This table covers 12 crystals of space group P3m1 that contain nitrogen. Their volumes per atom come from r2SCAN calculations run in GPAW. The mean atomic mass is not a calculated result but follows from the formula.

| crystal | mean atomic mass (u) | volume per atom (Å³) |
|---|---|---|
| In2SbN | 91 | 23.9 |
| ZrTaWN3 | 83 | 10.9 |
| Ta2NbN3 | 83 | 13.0 |
| CuBiNF | 76 | 16.7 |
| TaNbCN | 75 | 11.1 |
| CdSiSbN | 69 | 21.1 |
| Ga2AsN | 57 | 16.8 |
| TaNb3V2N6 | 54 | 10.1 |
| ZrNb5CN5 | 53 | 10.9 |
| GaAl3N4 | 26 | 10.8 |
| B3AsN2 | 23 | 8.3 |
| ScBN2 | 21 | 10.2 |

In2SbN has the largest volume per atom, 23.9 Å³, while B3AsN2 has the smallest, 8.3 Å³. In most pairs, the crystal with the larger volume per atom also has the higher mean atomic mass. The tendency fails for Ga2AsN and ZrTaWN3. Although Ga2AsN has the larger volume per atom, 16.8 Å³ against 10.9 Å³, its mean atomic mass of 57 u is lower than the 83 u of ZrTaWN3. CdSiSbN and Ta2NbN3 form a further exception. The volume per atom of CdSiSbN, 21.1 Å³, is larger than the 13.0 Å³ of Ta2NbN3, but its mean atomic mass, 69 u, is lower than the 83 u of Ta2NbN3. The volume per atom barely differs between ZrTaWN3 (10.9 Å³) and GaAl3N4 (10.8 Å³), while the mean atomic mass does: 83 u against 26 u.